### Calculated band gap, density and mean nearest-neighbour distance of crystals that contain strontium

rev-vdW-DF2 calculations in CP2K give the band gap, density and mean nearest-neighbour distance of the 9 crystals that contain strontium listed here. The mean atomic mass follows directly from each formula.

| crystal | band gap (eV) | mean atomic mass (u) | density (g/cm³) | mean nearest-neighbour distance (Å) |
|---|---|---|---|---|
| SrHCl (P4/nmm) | 4.5 | 41.36 | 3.51 | 2.6879 |
| SrHBr (P4/nmm) | 4.1 | 56.18 | 4.30 | 2.7500 |
| SrTiO3 (Amm2) | 1.9 | 36.70 | 5.01 | 2.0707 |
| SrTiO3 (I4/mcm) | 1.8 | 36.70 | 5.03 | 2.1103 |
| SrMgSe2 (P4/mmm) | 0.6 | 67.47 | 4.15 | 2.9986 |
| SrPtGe3 (I4mm) | 0.0 | 100.12 | 7.73 | 2.6953 |
| SrAg5 (P6/mmm) | 0.0 | 104.50 | 7.93 | 2.9243 |
| Sr2AlPd2 (Fdd2) | 0.0 | 83.01 | 5.60 | 2.8056 |
| SrPd2As2 (I4/mmm) | 0.0 | 90.06 | 7.31 | 2.7363 |

A larger band gap tends to go with a lower density. One exception is SrTiO3 (Amm2). Its band gap is larger than that of SrMgSe2, 1.9 eV against 0.6 eV, but its density is higher, 5.01 g/cm³ against 4.15 g/cm³.